**Point defects in crystals that contain cobalt and their change in volume per atom, maximum atomic spin moment and density of states near the Fermi level**

The table that follows gathers 9 point defects in crystals that contain cobalt together with their change in volume per atom, maximum atomic spin moment and density of states near the Fermi level. The values are not measured but calculated, with LDA as implemented in the unnamed plane-wave code.

```
crystal,crystal structure,defect,change in volume (%),max. spin moment of an atom (μB),DOS within 0.4 eV of the Fermi level (states/eV per atom)
CoNiCu2,P4mm,"Ir-doped, −3.6% biaxial strain in the (001) plane, cell of 36 atoms",0.82,1.559,0.9
Fe3CoB2,Fmm2,"16.7% Mn, +1.6% biaxial strain in the (010) plane",0.35,1.625,0.9
CoO,R-3m,"Cu-doped, cell of 28 atoms",0.88,2.155,0.9
GdCo3B2,P6/mmm,16.7% C,-0.90,6.857,0.5
Co3Pd,Pmm2,"Ni-doped, cell of 32 atoms",-1.31,1.725,0.9
Co2B,I4/mcm,"P-doped, cell of 24 atoms",2.81,0.784,1.1
Co2Ni2Pd,I4mm,"Ag-doped, cell of 25 atoms",2.18,1.714,1.2
MnGaCo2,Heusler,"Ge-doped, cell of 32 atoms",0.12,2.639,0.6
FeCo2Pt,C2/m,12.5% Ni,-0.03,2.411,1.2
```

The largest change in volume per atom in the table belongs to P-doped Co2B and the smallest to Ni-doped Co3Pd. A larger maximum atomic spin moment goes, in most cases, with a smaller change in volume per atom. I note an exception in Ge-doped MnGaCo2 and Ni-doped Co3Pd. Although Ge-doped MnGaCo2 has a larger maximum atomic spin moment (2.639 μB) than Ni-doped Co3Pd (1.725 μB), its change in volume per atom of 0.12 % is larger than the -1.31 % found for Ni-doped Co3Pd. Although the maximum atomic spin moment of Ni-doped Co3Pd (1.725 μB) is close to that of Ag-doped Co2Ni2Pd (1.714 μB), their changes in volume per atom differ markedly, at -1.31 % and 2.18 %.